## A table of calculated band gap, density and volume per atom for crystals of three elements

Using VASP and PBE+D3(BJ)+U, we determined the band gap, density and volume per atom of 8 crystals of three elements. The table summarizes these results.

| crystal | structure | band gap (eV) | density (g/cm³) | volume per atom (Å³) |
|---|---|---|---|---|
| CuSnO2 | P4mm | 0.00 | 6.09 | 14.6 |
| Hg4Se3S | P-43m | 0.00 | 7.77 | 28.6 |
| ZnSn3O4 | P4mm | 0.65 | 5.91 | 17.0 |
| Cd4Se3S | P-43m | 0.67 | 5.37 | 27.8 |
| MgSnO2 | P4mm | 1.45 | 4.26 | 17.1 |
| Zn4Se3S | P-43m | 1.83 | 5.15 | 21.4 |
| Mg4Se3S | P-43m | 2.80 | 3.06 | 24.9 |
| ZnSiN2 | Pna2_1 | 4.11 | 5.07 | 9.9 |

The calculations placed Hg4Se3S at the top of the range in density, with 7.77 g/cm³, and Mg4Se3S at the bottom, with 3.06 g/cm³. In general, a higher density went together with a smaller band gap, although not in every case. The comparison of Zn4Se3S with MgSnO2 ran counter to this: a density of 5.15 g/cm³ against 4.26 g/cm³ came with a band gap of 1.83 eV against 1.45 eV, so the band gap of Zn4Se3S was larger. In the series Zn4Se3S 5.15 g/cm³, Cd4Se3S 5.37 g/cm³, Hg4Se3S 7.77 g/cm³, where only one element changed down its group, the density grew with each step.

PBE+D3(BJ)+U typically underestimates band gaps relative to measurement.